**Table of change in volume per atom and distance to the site's neighbours for point defects in crystals that contain tin**

MACE-MPA-0 calculations in MACE supply the change in volume per atom and distance to the site's neighbours for the 15 point defects in crystals that contain tin of this table.

```json
[
  {"crystal": "Ba2SnO4", "crystal structure": "I4/mmm", "defect": "P-doped, cell of 35 atoms", "change in volume (%)": 5.166, "mean distance to neighbours (Å)": 2.44},
  {"crystal": "Al2Ga2SnO8", "crystal structure": "C2/m", "defect": "4.17% P", "change in volume (%)": 3.271, "mean distance to neighbours (Å)": 2.34},
  {"crystal": "SiGe2Sn", "crystal structure": "Pm", "defect": "8.33% Sb", "change in volume (%)": 1.972, "mean distance to neighbours (Å)": 2.77},
  {"crystal": "CoSn2", "crystal structure": "I4/mcm", "defect": "Bi-doped, cell of 24 atoms", "change in volume (%)": 1.300, "mean distance to neighbours (Å)": 3.21},
  {"crystal": "SiGeSn2O8", "crystal structure": "Cmmm", "defect": "Sb-doped, cell of 24 atoms", "change in volume (%)": 0.871, "mean distance to neighbours (Å)": 2.03},
  {"crystal": "AuPdSn8", "crystal structure": "C222", "defect": "Bi-doped, cell of 30 atoms", "change in volume (%)": 0.755, "mean distance to neighbours (Å)": 3.08},
  {"crystal": "Cu2ZnSnSe4", "crystal structure": "I-42m", "defect": "Y-doped, cell of 32 atoms", "change in volume (%)": 0.622, "mean distance to neighbours (Å)": 2.71},
  {"crystal": "Si5Ge3Sn6", "crystal structure": "Cm", "defect": "Bi-doped, cell of 28 atoms", "change in volume (%)": 0.593, "mean distance to neighbours (Å)": 2.89},
  {"crystal": "Ni3Sn3Bi", "crystal structure": "Cm", "defect": "6.67% Cu", "change in volume (%)": 0.532, "mean distance to neighbours (Å)": 2.75},
  {"crystal": "Sn2PbC3", "crystal structure": "P3m1", "defect": "In-doped, cell of 24 atoms", "change in volume (%)": 0.198, "mean distance to neighbours (Å)": 2.27},
  {"crystal": "GeSnO4", "crystal structure": "P2_1/c", "defect": "16.7% In", "change in volume (%)": 0.079, "mean distance to neighbours (Å)": 2.14},
  {"crystal": "Pt3Sn", "crystal structure": "Cmmm", "defect": "As-doped, −1.5% biaxial strain in the (110) plane, cell of 32 atoms", "change in volume (%)": -0.338, "mean distance to neighbours (Å)": 2.84},
  {"crystal": "InAu2SnBi2", "crystal structure": "R3m", "defect": "12.5% As", "change in volume (%)": -1.935, "mean distance to neighbours (Å)": 2.80},
  {"crystal": "Ge2SnTe2Se", "crystal structure": "P3m1", "defect": "As-doped, cell of 24 atoms", "change in volume (%)": -2.310, "mean distance to neighbours (Å)": 2.60},
  {"crystal": "BaSn5", "crystal structure": "P6/mmm", "defect": "20% Ge", "change in volume (%)": -3.810, "mean distance to neighbours (Å)": 3.01}
]
```

The distance to the site's neighbours ranges from 2.03 Å for Sb-doped SiGeSn2O8 to 3.21 Å for Bi-doped CoSn2. No clear link between the change in volume per atom and the distance to the site's neighbours appears in these data. The 4 crystals that contain oxygen have a mean distance to the site's neighbours of 2.24 Å. The others average 2.81 Å.